**Computed formation energy, effective hole mass and band gap across crystals of space group R-3**

Using the unnamed code with r2SCAN+rVV10, the formation energy, effective hole mass and band gap were calculated for 7 crystals of space group R-3, and the table below gives the values.

| crystal | formation energy (eV/atom) | hole mass (mₑ) | band gap (eV) |
|---|---|---|---|
| SiSbTe3 | -0.136 | 0.7 | 0.72 |
| ScInO3 | -2.885 | 1.8 | 3.90 |
| Li2TaNbO6 | -2.886 | 1.7 | 3.33 |
| TaNbH2O6 | -2.156 | 0.8 | 2.55 |
| TaNbAg2O6 | -2.193 | 1.8 | 1.85 |
| Li2ReCl6 | -1.445 | 2.0 | 1.65 |
| Cu2ReCl6 | -0.795 | 2.1 | 0.83 |

Among these crystals, the largest band gap belongs to ScInO3 (3.90 eV) and the smallest band gap to SiSbTe3 (0.72 eV). A tendency can be seen for the band gap to be smaller in crystals whose formation energy is higher. Against this trend, ScInO3 has a higher formation energy than Li2TaNbO6 (-2.885 eV/atom and -2.886 eV/atom), but a band gap that is larger, 3.90 eV as opposed to 3.33 eV. Averaged over the 4 crystals that contain oxygen, the band gap is 2.91 eV. For the remaining crystals the mean is 1.07 eV.